Crystals that contain tantalum: Young's modulus, elastic constant C12 and longitudinal speed of sound

Here we look at 6 crystals that contain tantalum. For each one, the Young's modulus, elastic constant C12 and longitudinal speed of sound were calculated with r2SCAN, using the unnamed code.

```
crystal         structure  Young's modulus (GPa)  C12 (GPa)  longitudinal speed of sound (km/s)
TaAgO3   cubic perovskite                    266      108.1                               6.339
LiTaO3   cubic perovskite                    289       78.2                               7.520
NaTaO3   cubic perovskite                    307       78.2                               7.421
TaN             rock salt                    315      150.9                               5.777
KTaO3    cubic perovskite                    334       82.8                               7.458
TaMoN2              P-6m2                    501      178.0                               7.165
```

In most cases, a crystal whose elastic constant C12 is higher has a lower longitudinal speed of sound. Compared with NaTaO3, KTaO3 has the higher elastic constant C12 (82.8 GPa against 78.2 GPa), yet its longitudinal speed of sound of 7.458 km/s is higher than the 7.421 km/s of NaTaO3.

The highest longitudinal speed of sound in this table is that of LiTaO3, 7.520 km/s, while the lowest is that of TaN, 5.777 km/s. Only one element differs along the series LiTaO3 7.520 km/s, NaTaO3 7.421 km/s, KTaO3 7.458 km/s, each time taking the next element down the same group, but the longitudinal speed of sound follows no single direction.